## Results for crystals of space group P-4m2: degree of spin polarisation near the Fermi level and density

The degree of spin polarisation near the Fermi level and density of 7 crystals of space group P-4m2 were computed at the PBE level with SIESTA. The table below gives the results.

```
crystal,degree of spin polarisation (%),density (g/cm³)
RbMnCuN2,97.49,4.625
CdCoO2,91.19,6.058
TiTaO4,84.99,7.708
HfVS4,83.26,5.257
Co3Ni3Cu2,74.28,8.935
Fe2Co3Ni3,60.54,8.713
Fe2Co3Pt3,58.78,13.744
```

The highest density in the table belonged to Fe2Co3Pt3 (13.744 g/cm³), the lowest to RbMnCuN2 (4.625 g/cm³). Where the density was higher, the degree of spin polarisation near the Fermi level was usually lower. An exception appeared between CdCoO2 and HfVS4. The density was 6.058 g/cm³ for CdCoO2 and 5.257 g/cm³ for HfVS4, but the degree of spin polarisation near the Fermi level was 91.19 % and 83.26 %, so the degree of spin polarisation near the Fermi level of CdCoO2 was higher. The mean density was 9.363 g/cm³ for the 4 crystals that contain cobalt and 5.863 g/cm³ for all other entries.